Listed below are the calculated change in volume per atom and distance to the site's neighbours of 9 point defects in crystals that contain tin. The calculations were done with r2SCAN in the unnamed plane-wave code.

```
crystal      crystal structure                                             defect  change in volume (%)  mean distance to neighbours (Å)
Cu2HgSnSe4               I-42m                                           12.5% Mn                   2.0                             2.54
Cd3Cu2Sn3O8                 C2                         Ag-doped, cell of 32 atoms                   1.4                             2.82
Ge3Sn                    P-3m1                         In-doped, cell of 32 atoms                   1.2                             2.70
CaSnO3                     R-3                         Pb-doped, cell of 40 atoms                   1.0                             2.19
ZnSnP2                   I-42d                         Pb-doped, cell of 40 atoms                   0.5                             2.60
Ti2SnC                P6_3/mmc  12.5% B, +1.6% biaxial strain in the (0001) plane                   0.4                             2.19
AgSn2                 fluorite                         Al-doped, cell of 24 atoms                  -1.6                             2.77
CdCu2SnSe4               I-42m                         Al-doped, cell of 32 atoms                  -1.8                             2.41
SiSn9                      R3m                                           11.1% Al                  -3.4                             2.66
```

No clear trend links the distance to the site's neighbours to the change in volume per atom in this table.